This table contains 12 crystals that contain silver. Their volume per atom, formation energy and maximum atomic spin moment were computed in VASP 6.6.1 with PBE+U. It should be kept in mind that the mean atomic mass is given by the formula alone.

| crystal | structure | volume per atom (Å³) | formation energy (eV/atom) | mean atomic mass (u) | max. spin moment of an atom (μB) |
|---|---|---|---|---|---|
| MgV2Ag2F14 | C2/m | 13.56 | -2.615 | 32 | 1.0 |
| V3FeAg2O10 | Pm | 14.01 | -1.800 | 37 | 4.2 |
| V3NiAg2O10 | Pm | 13.98 | -1.705 | 37 | 1.8 |
| Zr2NiAgF11 | C2/m | 15.13 | -3.378 | 37 | 1.9 |
| CrFeAg2F7 | Imma | 14.27 | -2.274 | 42 | 3.8 |
| Na8Ni2Ag6O9 | P-3 | 14.54 | -0.945 | 44 | 1.8 |
| CrCuAg6F12 | R-3 | 15.63 | -1.723 | 50 | 2.9 |
| Ni2AgSbO4 | P4/nmm | 15.71 | -1.058 | 51 | 1.8 |
| LaCrAgO4 | P4/nmm | 13.84 | -2.245 | 52 | 2.6 |
| VAg3O4 | C2/c | 15.40 | -1.250 | 55 | 0.0 |
| Cs2VAgO4 | Cmc2_1 | 22.02 | -1.946 | 61 | 0.0 |
| MnAg4O3 | Ama2 | 15.84 | -0.635 | 67 | 4.5 |

For Cs2VAgO4 a volume per atom of 22.02 Å³ was obtained, the largest in the set, and for MgV2Ag2F14 one of 13.56 Å³, the smallest. Crystals with a larger volume per atom tend to have a higher mean atomic mass as well.

Against the trend, a larger volume per atom is found for Zr2NiAgF11 than for LaCrAgO4 (15.13 Å³ and 13.84 Å³), whereas the mean atomic mass of Zr2NiAgF11 is lower: 37 u, compared with 52 u. Although Ni2AgSbO4 and MnAg4O3 have almost equal volumes per atom (15.71 Å³ and 15.84 Å³), their mean atomic masses are clearly different, at 51 u and 67 u.